Calculation record: maximum gap near the Fermi level, distance to the site's neighbours, change in volume per atom and substitution energy of point defects in crystals that contain antimony

For 6 point defects in crystals that contain antimony, the maximum gap near the Fermi level, distance to the site's neighbours, change in volume per atom and substitution energy were calculated with LDA, using VASP 6.6.1, and are listed below.

| crystal | crystal structure | defect | max. gap near the Fermi level (eV) | mean distance to neighbours (Å) | change in volume (%) | substitution energy (eV) |
|---|---|---|---|---|---|---|
| ScNbCo2Sb2 | R3m | Hf-doped, cell of 24 atoms | 1.003 | 2.7952 | 0.1 | 0.92 |
| Al4InSbAs4 | Imm2 | Zn-doped, cell of 30 atoms | 0.756 | 2.5175 | -0.5 | 0.79 |
| Al2SbAs | R3m | Cd-doped, cell of 28 atoms | 0.604 | 2.6515 | 0.6 | 0.75 |
| InAlSb2 | R3m | Cd-doped, cell of 28 atoms | 0.424 | 2.7572 | 0.6 | 0.55 |
| IrSbS | Pmn2_1 | Se-doped, cell of 24 atoms | 0.411 | 2.5260 | 1.0 | 0.37 |
| Al2Ga2SbP3 | R3m | As-doped, cell of 32 atoms | 0.293 | 2.4141 | -1.6 | -1.05 |

Sorted by maximum gap near the Fermi level, the crystals appear in exactly the same order as sorted by substitution energy, without exception. Hf-doped ScNbCo2Sb2 shows the highest substitution energy in the table, 0.92 eV. The lowest substitution energy, -1.05 eV, belongs to As-doped Al2Ga2SbP3.

Defect energies are given for neutral defects, with atoms exchanged with the pure elements.